The table lists band gap and electron affinity for 7 films that contain aluminium, all calculated at the WC level with PySCF. Before these calculations, all structures had been relaxed using PBE.

| crystal | crystal structure | film | band gap (eV) | electron affinity (eV) |
|---|---|---|---|---|
| Al5B5As8P2(11-20) | – | 9 Å, P at the surface | 0.34 | 4.7 |
| AlBAs2(11-20) | – | 9 Å, As at the surface | 0.38 | 4.5 |
| Al5B5Sb2As8(11-20) | – | 9 Å, Sb at the surface | 0.38 | 4.4 |
| AlInSbP(11-20) | P3m1 | 8.5 Å | 0.89 | 4.0 |
| AlInP2(11-20) | R3m | 4.0 Å | 2.08 | 3.9 |
| Al2In2SbP3(11-20) | – | 8 Å, Sb at the surface | 1.29 | 3.8 |
| Al2O3(0001) | R-3c | 6.6 Å | 5.00 | 1.9 |

The band gap ranges from 0.34 eV for Al5B5As8P2(11-20) to 5.00 eV for Al2O3(0001). In general, the band gap falls as the electron affinity rises, with a few departures. Compare AlInP2(11-20) with Al2In2SbP3(11-20). The electron affinity of AlInP2(11-20) is 3.9 eV, that of Al2In2SbP3(11-20) 3.8 eV, and yet the band gap of AlInP2(11-20) (2.08 eV) is larger than that of Al2In2SbP3(11-20) (1.29 eV). Splitting the table, the 3 crystals that contain boron give a mean band gap of 0.37 eV, and the remaining ones 2.31 eV.